The table lists elastic constant C11, elastic constant C12 and mean nearest-neighbour distance for 15 crystals that contain indium. All values were calculated with LDA in CP2K 2026.2.

```
crystal,structure,C11 (GPa),C12 (GPa),mean nearest-neighbour distance (Å)
NaInBr4,P3m1,42.89,23.5,2.83
InBiSb2Te6,R3m,73.97,30.2,3.01
GaInTeSe,P3m1,76.36,23.9,2.61
Ga2InBi2P,I-4m2,81.31,35.0,2.59
InSbTe2Se,R3m,83.88,35.4,2.88
GaInSb2,P3m1,86.89,34.0,2.69
InAlSb2,P-4m2,92.96,23.1,2.69
In3SbAs2,I-4m2,93.97,26.8,2.66
AlIn2Sb2P,I-4m2,101.13,25.0,2.60
CuInS2,I-42d,104.86,70.2,2.31
AlIn2AsP2,P3m1,124.90,46.9,2.47
Al4GaInP6,P3m1,156.34,54.1,2.36
ScZnInO4,R3m,267.46,168.8,2.01
YInN2,R-3m,349.90,119.3,2.36
AlInO3,R3c,394.40,160.0,1.92
```

The elastic constant C11 and the elastic constant C12 tend to rise together. Crystals with a higher elastic constant C11 mostly have a higher elastic constant C12. InAlSb2 goes against this trend. Its elastic constant C11 is higher than that of InBiSb2Te6, 92.96 GPa against 73.97 GPa. Yet its elastic constant C12 is lower, 23.1 GPa against 30.2 GPa. No crystal here exceeds ScZnInO4 in elastic constant C12, at 168.8 GPa. None falls below InAlSb2, at 23.1 GPa. The 6 crystals that contain antimony have a mean elastic constant C12 of 29.1 GPa. The others average 78.0 GPa.